**Calculated longitudinal speed of sound, formation energy and bulk modulus for crystals with the cubic perovskite structure**

For 12 crystals with the cubic perovskite structure, I calculated longitudinal speed of sound, formation energy and bulk modulus with PBE in VASP 6.6.1, and the table collects them.

| crystal | longitudinal speed of sound (km/s) | formation energy (eV/atom) | bulk modulus (GPa) |
|---|---|---|---|
| RbHgCl3 | 3.13 | -1.1467 | 29 |
| CsCuCl3 | 3.84 | -1.1149 | 36 |
| CsCaCl3 | 3.85 | -2.3147 | 24 |
| SrPbO3 | 4.97 | -1.5976 | 102 |
| TaHgO3 | 5.17 | -1.8434 | 199 |
| TiBiO3 | 5.38 | -1.9798 | 176 |
| TaCdO3 | 5.63 | -1.9915 | 196 |
| KNiF3 | 5.69 | -2.2169 | 75 |
| TaZnO3 | 6.11 | -1.9201 | 200 |
| CaTaO3 | 6.25 | -2.7745 | 189 |
| NaNbO3 | 8.59 | -2.5253 | 182 |
| GeSiO3 | 8.63 | -1.6901 | 221 |

GeSiO3 has the highest bulk modulus here (221 GPa), and CsCaCl3 the lowest (24 GPa). In general, a higher longitudinal speed of sound comes with a higher bulk modulus in this table.

Not every crystal follows the trend. For KNiF3 the longitudinal speed of sound is 5.69 km/s, higher than the 5.17 km/s of TaHgO3, and still its bulk modulus (75 GPa) is lower than that of TaHgO3 (199 GPa). Another case that goes against the trend is NaNbO3 versus TaCdO3. NaNbO3 has the higher longitudinal speed of sound (8.59 km/s against 5.63 km/s), yet its bulk modulus of 182 GPa is lower than the 196 GPa of TaCdO3. Take TaCdO3 and KNiF3: almost equal in longitudinal speed of sound, at 5.63 km/s and 5.69 km/s, but clearly apart in bulk modulus, at 196 GPa and 75 GPa.